This table gives the net spin moment per atom, formation energy and mean nearest-neighbour distance of 12 crystals that contain nickel. The values come from PBE calculations run in GPAW 26.7.0.

\begin{tabular}{lrrr}
\hline
crystal & net moment per atom (μB) & formation energy (eV/atom) & mean nearest-neighbour distance (Å) \\
\hline
RbNiF3 (cubic perovskite) & 0.00 & -2.153 & 2.233 \\
LaNi5 (P6/mmm) & 0.24 & -0.277 & 2.531 \\
CdNiS2 (P3m1) & 0.33 & -0.328 & 2.322 \\
Ni3Pd (Fm-3m) & 0.55 & 0.127 & 2.514 \\
VNiSb (half-Heusler) & 0.66 & -0.127 & 2.553 \\
MnNi2Ge2 (Cmcm) & 0.74 & -0.146 & 2.398 \\
TaFeNiPt (P4mm) & 0.86 & -0.228 & 2.617 \\
Co2NiCu (I4/mmm) & 0.99 & 0.109 & 2.468 \\
Zn2Fe3Ni5 (P4/mmm) & 1.02 & -0.124 & 2.516 \\
MnCoNi6 (P4/mmm) & 1.13 & -0.044 & 2.482 \\
MnCoNiPt (P4mm) & 1.21 & -0.003 & 2.486 \\
MnFe2CoNi2 (P2/m) & 1.97 & -0.005 & 2.463 \\
\hline
\end{tabular}

The largest value of the mean nearest-neighbour distance is 2.617 Å, for TaFeNiPt. The smallest is 2.233 Å, for RbNiF3. In this table, the formation energy does not follow the mean nearest-neighbour distance in any clear way.